Worked example: densities of states near the Fermi level of crystals that contain zirconium

For this exercise we calculated the densities of states near the Fermi level of 10 crystals that contain zirconium with rSCAN, using VASP 6.6.1, and collected the results in the table. Before the calculations, all structures were relaxed with a different method, PBEsol. No calculation is behind the mean atomic mass. The formula of each crystal determines it.

| crystal | structure | DOS within 0.2 eV of the Fermi level (states/eV per atom) | mean atomic mass (u) |
|---|---|---|---|
| ZrW3Si4 | Pmm2 | 0.384 | 94 |
| ZrSiGe2 | P3m1 | 0.262 | 66 |
| ZrTaSi4 | F222 | 0.205 | 64 |
| ZrP | P6_3/mmc | 0.276 | 61 |
| Zr4WC5 | R-3m | 0.209 | 61 |
| KLaZrBiO6 | F-43m | 0.213 | 57 |
| ZrMoN2 | P-6m2 | 0.452 | 54 |
| ZrTiNbN3 | Imm2 | 0.390 | 46 |
| ZrTiNbN3 | P3m1 | 0.387 | 46 |
| ZrTiC2 | Pmmn | 0.139 | 41 |

For these crystals, the mean atomic mass and the density of states near the Fermi level appear to vary independently of each other. The 3 crystals that contain nitrogen have a mean density of states near the Fermi level of 0.410 states/eV per atom, the others one of 0.241 states/eV per atom.